Crystals that contain tellurium: volume per atom and effective electron mass

This table lists volume per atom and effective electron mass for 9 crystals that contain tellurium. All values were calculated with PBE+D3(BJ) in GPAW 26.7.0.

```
crystal	volume per atom (Å³)	electron mass (mₑ)
CdMoTeO6 (P-42_1m)	14.1	1.601
WMoTeS3 (P3m1)	18.8	0.566
W2TeSe3 (P2_1/m)	21.0	0.559
WTeS (R3m)	20.2	0.432
Al2TeSe (R3m)	27.4	0.355
Bi4TeS5 (C2/m)	26.8	0.191
Ga4TeSe2S (P3m1)	25.1	0.119
Zn3TeSeS (P3m1)	23.2	0.112
ZnCdTe2 (P3m1)	31.1	0.080
```

Where the volume per atom is larger, the effective electron mass is usually smaller. Compare Al2TeSe with Zn3TeSeS. The volume per atom of Al2TeSe, 27.4 Å³, is larger than the 23.2 Å³ of Zn3TeSeS. The effective electron mass of Al2TeSe, 0.355 mₑ, is larger than the 0.112 mₑ of Zn3TeSeS. This goes against the tendency. The volume per atom ranges from 14.1 Å³ for CdMoTeO6 to 31.1 Å³ for ZnCdTe2. The 3 crystals that contain tungsten have a mean volume per atom of 20.0 Å³. The others have a mean of 24.6 Å³.